Density, volume per atom and formation energy for crystals of space group Pm that contain iodine

The table lists density, volume per atom and formation energy for 6 crystals of space group Pm that contain iodine, calculated with PET-MAD-S 1.6 in UPET. Mean atomic masses are taken from the formulas, not from the calculations.

```
crystal      density (g/cm³)  volume per atom (Å³)  mean atomic mass (u)  formation energy (eV/atom)
Cs3RbBa4I12              4.3                  49.6                 127.8                      -2.130
CsRb3Ba4I12              4.3                  48.0                 123.1                      -2.118
Cs4Pb4I9Br3              5.1                  44.3                 137.1                      -1.422
K2GeSnI6                 3.9                  43.4                 103.1                      -1.063
Bi4Se3SI4                6.5                  34.4                 134.4                      -0.573
Bi4SeS3I4                6.3                  33.2                 126.6                      -0.583
```

Of the crystals listed, Bi4Se3SI4 has the highest formation energy and Cs3RbBa4I12 the lowest. Crystals with a higher formation energy mostly have a smaller volume per atom. Compare Bi4Se3SI4 and Bi4SeS3I4: formation energy -0.573 eV/atom against -0.583 eV/atom, volume per atom 34.4 Å³ against 33.2 Å³. Here the higher formation energy comes with a volume per atom that is larger. The mean formation energy is -1.890 eV/atom among the 3 crystals that contain caesium and -0.740 eV/atom among the others.